**Computed density and volume per atom for crystals of space group P4mm that contain silicon**

Calculation setup: PET-MAD-S 1.6, code UPET. The table gives density and volume per atom for 6 crystals of space group P4mm that contain silicon. Mean atomic mass comes from the formula alone, not from the calculations. Not all of these crystals are necessarily makeable. The calculations don't address that, and some exist only on paper.

| crystal | density (g/cm³) | mean atomic mass (u) | volume per atom (Å³) |
|---|---|---|---|
| NaSr2SiBr | 2.37 | 61 | 42.902 |
| NaSr2SiCl | 2.06 | 52 | 42.261 |
| NaSr2SiI | 2.79 | 71 | 42.100 |
| ZrHfCu2Si4 | 6.94 | 64 | 15.231 |
| Mo2Si3Ge | 7.04 | 58 | 13.705 |
| NiPtSi2 | 9.82 | 77 | 13.098 |

Density and volume per atom run against each other here: a higher density mostly comes with a smaller volume per atom. NaSr2SiBr and NaSr2SiCl do not fit the tendency. The density of NaSr2SiBr is higher (2.37 g/cm³ against 2.06 g/cm³), while its volume per atom is larger (42.902 Å³ against 42.261 Å³). Why is NaSr2SiBr denser than NaSr2SiCl with a larger volume per atom? The average atomic mass is 61 u for NaSr2SiBr and 52 u for NaSr2SiCl, and density is that mass over the volume per atom. The mass term wins.